**A computational survey of refractive index, effective electron mass and band gap in crystals of three elements**

I calculated the refractive index, effective electron mass and band gap of 7 crystals of three elements with HLE16 in VASP and list the results in the table below. The geometries come from an earlier relaxation with r2SCAN, not from the method used for the properties. I list the mean atomic mass for reference. It follows from the chemical formula rather than from the calculations.

```
crystal           long-wavelength refractive index  electron mass (mₑ)  mean atomic mass (u)  band gap (eV)
CaMg5N4 (C2)                                  2.32                0.23                 21.76          1.726
Mg6SeS5 (P-62m)                               2.16                0.26                 32.09          3.970
Mg3ZnSe4 (P-43m)                              1.99                0.27                 56.77          3.472
Ca3Mg3N4 (C2)                                 2.36                0.27                 24.92          1.595
AlIn3O6 (R3)                                  1.93                0.28                 46.74          2.736
ScIn3O6 (R3)                                  2.01                0.37                 48.54          3.202
LuTaO4 (Cmc2_1)                               2.10                1.62                 69.99          3.462
```

I find the largest effective electron mass for LuTaO4 and the smallest for CaMg5N4, at 1.62 mₑ and 0.23 mₑ respectively. Crystals with a larger effective electron mass tend to have a higher mean atomic mass as well. An exception: AlIn3O6 has a larger effective electron mass than Mg3ZnSe4 (0.28 mₑ against 0.27 mₑ), yet its mean atomic mass of 46.74 u is lower than the 56.77 u of Mg3ZnSe4. Averaged over the 3 crystals that contain oxygen, the effective electron mass is 0.76 mₑ. The remaining crystals average 0.26 mₑ.